The table that follows gathers 10 crystals that contain niobium together with their mean nearest-neighbour distance, band gap, density and effective electron mass. The values are not measured but calculated, with PBE as implemented in VASP 6.6.1.

| crystal | structure | mean nearest-neighbour distance (Å) | band gap (eV) | density (g/cm³) | electron mass (mₑ) |
|---|---|---|---|---|---|
| Cs3Ta2NbO9 | P-3m1 | 2.242 | 1.66 | 7.76 | 0.413 |
| TaNbAg2O6 | Cm | 2.079 | 1.74 | 7.58 | 0.373 |
| NbTl6AsSe8 | P-43m | 2.728 | 0.88 | 6.49 | 0.386 |
| K3Ta2NbO9 | P-3m1 | 2.180 | 1.87 | 6.07 | 0.408 |
| NbSbO5 | Cc | 1.924 | 2.11 | 5.71 | 0.782 |
| SrLi2TaNbO7 | I4mm | 2.045 | 1.61 | 5.55 | 0.444 |
| NbGaO4 | Pmc2_1 | 1.943 | 2.59 | 4.94 | 0.917 |
| Sc6TaNbO14 | C2 | 2.026 | 3.10 | 4.85 | 1.570 |
| TaNbAs2O10 | Pmc2_1 | 1.758 | 2.74 | 4.25 | 0.872 |
| Rb3NbSe4 | I-42m | 2.797 | 2.05 | 2.95 | 1.126 |

No crystal in the table exceeds Sc6TaNbO14 in effective electron mass (1.570 mₑ), and none falls below TaNbAg2O6 (0.373 mₑ). There is a tendency, though not a strict one, for the density to decrease as the effective electron mass increases. Consider Cs3Ta2NbO9 and NbTl6AsSe8. The effective electron mass is 0.413 mₑ for Cs3Ta2NbO9 and 0.386 mₑ for NbTl6AsSe8, so Cs3Ta2NbO9 has the larger effective electron mass. Its density, however, is higher: 7.76 g/cm³, as against 6.49 g/cm³.